This report covers 14 point defects in crystals that contain silicon. Their maximum gap near the Fermi level and distance to the site's neighbours were obtained from PBE calculations carried out in VASP and are given in the following table.

| crystal | crystal structure | defect | max. gap near the Fermi level (eV) | mean distance to neighbours (Å) |
|---|---|---|---|---|
| SiSeS | – | Bi-doped, sheet, cell of 36 atoms | 0.6 | 2.859 |
| Si2Ge3SnN8 | Pm | 12.5% C | 0.9 | 1.972 |
| SiC | zinc blende | B-doped, cell of 32 atoms | 1.4 | 1.753 |
| Al2SiO5 | Pnnm | Sn-doped, cell of 32 atoms | 2.7 | 2.127 |
| Si5GeC6 | P3m1 | P-doped, cell of 48 atoms | 1.1 | 2.199 |
| Si2C3 | I-4m2 | 3.33% B | 1.1 | 1.909 |
| Si | diamond | 3.12% Al | 0.5 | 2.438 |
| SiO2 | P4_12_12 | Ga-doped, cell of 24 atoms | 5.1 | 1.833 |
| Si5Sn | P2/m | Sb-doped, cell of 24 atoms | 0.2 | 2.657 |
| SiS2 | I-42d | 25% As | 1.3 | 2.385 |
| Si3N4 | I-43d | 12.5% O | 3.0 | 1.828 |
| Zr2Pt2SiGe | R3m | Ag-doped, cell of 24 atoms | 1.0 | 2.705 |
| SiGeO4 | Cmmm | 12.5% Sb | 1.8 | 2.040 |
| Si2GeN4 | Imma | In-doped, cell of 28 atoms | 1.4 | 2.136 |

- The values of distance to the site's neighbours are bounded by those of Bi-doped SiSeS and B-doped SiC, at 2.859 Å and 1.753 Å respectively.
- Where the distance to the site's neighbours is larger, the maximum gap near the Fermi level is usually smaller.
- This does not hold for SiS2 with 25% As and Si2Ge3SnN8 with 12.5% C. The distance to the site's neighbours is 2.385 Å for SiS2 with 25% As and 1.972 Å for Si2Ge3SnN8 with 12.5% C, while the maximum gap near the Fermi level is 1.3 eV and 0.9 eV, so the maximum gap near the Fermi level of SiS2 with 25% As is larger.
- Likewise, Sn-doped Al2SiO5 has a larger distance to the site's neighbours than Si2C3 with 3.33% B (2.127 Å and 1.909 Å, respectively), while the maximum gap near the Fermi level of Sn-doped Al2SiO5, 2.7 eV, is larger than the value of 1.1 eV found for Si2C3 with 3.33% B.
- Averaged over the 3 crystals that contain carbon, the distance to the site's neighbours is 1.954 Å. For the remaining crystals the mean is 2.271 Å.
- An almost identical distance to the site's neighbours, 1.833 Å for Ga-doped SiO2 and 1.828 Å for Si3N4 with 12.5% O, does not lead to a similar maximum gap near the Fermi level. The values are 5.1 eV and 3.0 eV.